### Worked example: Fermi velocity and density of states near the Fermi level of crystals of three elements

This table gives calculated values of Fermi velocity and density of states near the Fermi level for 11 crystals of three elements. The calculations were done with SCAN in GPAW 26.7.0. Before these calculations, the crystal structures were relaxed with a different method, PBEsol. The mean atomic mass in the table is not a result of the calculations. It follows directly from the chemical formula.

| crystal | mean atomic mass (u) | mean Fermi velocity (×10⁵ m/s) | DOS within 0.2 eV of the Fermi level (states/eV per atom) |
|---|---|---|---|
| BeGeBi2 (P3m1) | 124.90 | 5.28 | 0.184 |
| MgInAg2 (Heusler) | 88.72 | 14.90 | 0.192 |
| AlWN2 (P-3m1) | 59.71 | 7.60 | 0.222 |
| NbGe2B (R3m) | 62.24 | 7.17 | 0.300 |
| AuPd2Bi (Heusler) | 154.70 | 8.78 | 0.328 |
| ScInAg2 (Heusler) | 93.88 | 6.68 | 0.351 |
| GaAuSn (I4mm) | 128.47 | 11.33 | 0.413 |
| Lu2MgGa (Heusler) | 110.99 | 4.09 | 0.585 |
| Ti2IrMo (Heusler) | 95.98 | 4.09 | 0.766 |
| VNiSi (half-Heusler) | 45.91 | 1.73 | 1.032 |
| VRuSi (half-Heusler) | 60.03 | 2.47 | 1.380 |

Broadly speaking, where the Fermi velocity is higher, the density of states near the Fermi level is lower. Compare GaAuSn with BeGeBi2. Although GaAuSn has the higher Fermi velocity of the two (11.33 ×10⁵ m/s and 5.28 ×10⁵ m/s), its density of states near the Fermi level of 0.413 states/eV per atom is higher than the 0.184 states/eV per atom of BeGeBi2.